Crystals of space group Immm: calculated volume per atom and lattice parameter b

The following table summarizes the volume per atom and lattice parameter b calculated for 17 crystals of space group Immm, where every calculation used EAM in LAMMPS.

| crystal | volume per atom (Å³) | b (Å) |
|---|---|---|
| Co2Cu3 | 11.56 | 3.58 |
| Ni2Cu3 | 11.57 | 3.62 |
| Fe2NiCu2 | 11.67 | 3.65 |
| Ni4Pd | 11.82 | 3.54 |
| Cu2Pt | 12.09 | 3.68 |
| Ni2Au | 12.99 | 3.57 |
| Al4Cu | 14.31 | 3.78 |
| Pd2Pt | 14.63 | 3.90 |
| Pd3Pt2 | 14.68 | 3.91 |
| PdPt2 | 14.83 | 3.91 |
| AlCu2Ag2 | 15.21 | 3.89 |
| Au2Pd3 | 15.61 | 3.96 |
| WMo3 | 15.75 | 4.47 |
| W3Mo | 15.88 | 4.48 |
| AlMo3 | 16.12 | 4.55 |
| AlW3 | 16.51 | 4.60 |
| Au4Pt | 16.60 | 3.94 |

A larger lattice parameter b is mostly found in crystals whose volume per atom is also larger. Not all pairs follow the trend. For Ni2Au, the volume per atom is larger than for Fe2NiCu2 (12.99 Å³ against 11.67 Å³), while the lattice parameter b of Ni2Au (3.57 Å) is smaller than that of Fe2NiCu2 (3.65 Å). An additional exception appears for Au4Pt and W3Mo, where the larger volume per atom belongs to Au4Pt (16.60 Å³, as opposed to 15.88 Å³) even though the lattice parameter b of Au4Pt is smaller (3.94 Å compared with 4.48 Å). Of all entries, Au4Pt shows the largest volume per atom, 16.60 Å³, and Co2Cu3 the smallest, 11.56 Å³. Averaged over the 4 crystals that contain nickel, the volume per atom is 12.01 Å³, compared with 14.91 Å³ for the others.